For 18 crystals that contain aluminium, the effective electron mass and minimum direct gap given below were calculated with r2SCAN using GPAW 26.7.0. Mean atomic mass is fixed by the formula and needs no calculation.

```
crystal             mean atomic mass (u)  electron mass (mₑ)  minimum direct gap (eV)
GaAlSb2 (P-4m2)                     85.1               0.129                     0.92
TaAlPb2O6 (Fm-3m)                   71.8               0.281                     3.17
Al2CdSe4 (I-4)                      68.9               0.209                     2.66
Al2Se3 (R3)                         58.2               0.207                     1.69
AlIn5N6 (R3)                        57.1               0.077                     0.60
AlIn3N4 (Pm)                        53.4               0.104                     0.72
AlIn3N4 (C2/m)                      53.4               0.140                     1.68
Al3GaCd2S8 (C2)                     45.1               0.270                     3.12
ScAlIn2O6 (R3)                      39.8               0.344                     3.23
YAlN2 (P-6m2)                       36.0               0.179                     0.88
YScAlN3 (C2/m)                      33.8               0.336                     1.55
LaScAl2O6 (P4/mmm)                  33.4               0.829                     2.90
Al2PbB2O7 (R32)                     32.9               1.668                     5.16
Sc3Al2InN6 (Pmm2)                   32.3               0.452                     1.44
YSc4Al2N7 (Cm)                      30.1               0.409                     1.57
Al2O3 (Pna2_1)                      20.4               0.391                     6.08
Al2O3 (R-3c)                        20.4               0.395                     7.21
AlH3 (R-3c)                          7.5               0.330                     3.19
```

AlIn5N6 has the smallest effective electron mass (0.077 mₑ), and Al2PbB2O7 the largest (1.668 mₑ). Crystals with a higher mean atomic mass generally have a smaller effective electron mass. Although the mean atomic mass of LaScAl2O6 is higher than that of AlH3 (33.4 u against 7.5 u), its effective electron mass is larger (0.829 mₑ against 0.330 mₑ). A second deviation occurs between TaAlPb2O6 and AlIn3N4 (Pm), where the higher mean atomic mass belongs to TaAlPb2O6 (71.8 u against 53.4 u) but the effective electron mass of TaAlPb2O6, 0.281 mₑ, is larger than that of AlIn3N4 (Pm), 0.104 mₑ. Averaged over the 6 crystals that contain oxygen, the effective electron mass is 0.651 mₑ, compared with 0.237 mₑ for the rest. The mean atomic mass of LaScAl2O6 (33.4 u) is close to that of Al2PbB2O7 (32.9 u), while the effective electron mass is 0.829 mₑ and 1.668 mₑ respectively.